A table of formation energy, mean nearest-neighbour distance and band gap for crystals that contain silicon

Here are 8 crystals that contain silicon, each with its formation energy, mean nearest-neighbour distance and band gap as calculated with RPBE+D3 in VASP.

| crystal | structure | formation energy (eV/atom) | mean nearest-neighbour distance (Å) | band gap (eV) |
|---|---|---|---|---|
| Zn2Cd2SiGeS8 | C2/m | −0.509 | 2.3828 | 0.237 |
| Si2GeC | R3m | 0.373 | 2.0463 | 0.000 |
| LiAlSi | P4/nmm | −0.177 | 2.5677 | 0.000 |
| ZnSiN2 | P-6m2 | 0.427 | 1.8196 | 0.000 |
| SnSiO4 | C2 | −1.962 | 1.7742 | 2.588 |
| ZnCdSiS4 | Imma | −0.564 | 2.3648 | 0.774 |
| SiGeO4 | C2 | −2.082 | 1.6980 | 3.854 |
| Si2GeSnO8 | P1 | −2.028 | 1.7136 | 3.082 |

Crystals with a larger band gap tend to have a smaller mean nearest-neighbour distance. Zn2Cd2SiGeS8 and Si2GeC are an exception. Zn2Cd2SiGeS8 has a larger band gap than Si2GeC (0.237 eV and 0.000 eV), but a larger mean nearest-neighbour distance (2.3828 Å and 2.0463 Å). The range of mean nearest-neighbour distance runs from 1.6980 Å for SiGeO4 up to 2.5677 Å for LiAlSi.